## Crystals that contain oxygen: mean nearest-neighbour distance and elastic constant C11

This table holds mean nearest-neighbour distance and elastic constant C11 for 6 crystals that contain oxygen. The values come from TPSS calculations run in VASP.

| crystal | structure | mean nearest-neighbour distance (Å) | C11 (GPa) |
|---|---|---|---|
| WO3 | ReO3 type | 1.92 | 636.9 |
| HfPbO3 | cubic perovskite | 2.23 | 347.8 |
| PbTiO3 | cubic perovskite | 2.13 | 327.7 |
| PbZrO3 | cubic perovskite | 2.25 | 322.0 |
| SnPbO3 | cubic perovskite | 2.21 | 300.9 |
| MgO | rock salt | 2.11 | 292.9 |

No crystal here exceeds the elastic constant C11 of WO3, which is 636.9 GPa, and none falls below that of MgO, which is 292.9 GPa. The elastic constants C11 do not follow the mean nearest-neighbour distances in any recognisable pattern.